Calculations with PBE, performed in VASP, provide the lattice parameter a, static permittivity, electronic permittivity and minimum direct gap of 7 crystals of space group P3_121, which are shown in the table.

| crystal | a (Å) | static relative permittivity | electronic relative permittivity | minimum direct gap (eV) |
|---|---|---|---|---|
| SiO2 | 5.0293 | 4.6 | 2.42 | 6.0 |
| TiO2 | 5.7557 | 8.5 | 3.66 | 3.4 |
| SnO2 | 5.4642 | 7.6 | 3.65 | 1.9 |
| GaSbO4 | 5.2972 | 7.0 | 3.45 | 2.2 |
| GaPO4 | 5.0097 | 5.8 | 2.68 | 4.5 |
| BSbO4 | 4.7575 | 9.6 | 3.87 | 2.3 |
| BeF2 | 4.8303 | 3.5 | 1.79 | 8.4 |

In this set, BeF2 stands at the top in minimum direct gap, with 8.4 eV, and SnO2 at the bottom, with 1.9 eV. The minimum direct gap and the static permittivity tend to move in opposite directions: most crystals with a larger minimum direct gap have a lower static permittivity. A case that does not fit is that of TiO2 and GaSbO4. The minimum direct gap is 3.4 eV for TiO2 and 2.2 eV for GaSbO4, and the static permittivity is 8.5 and 7.0, so the crystal with the larger minimum direct gap here has the higher static permittivity. Another case that runs against the tendency involves BSbO4 and SnO2. The minimum direct gap is larger for BSbO4, at 2.3 eV, than for SnO2, at 1.9 eV, whereas the static permittivity is higher for BSbO4 (9.6) than for SnO2 (7.6).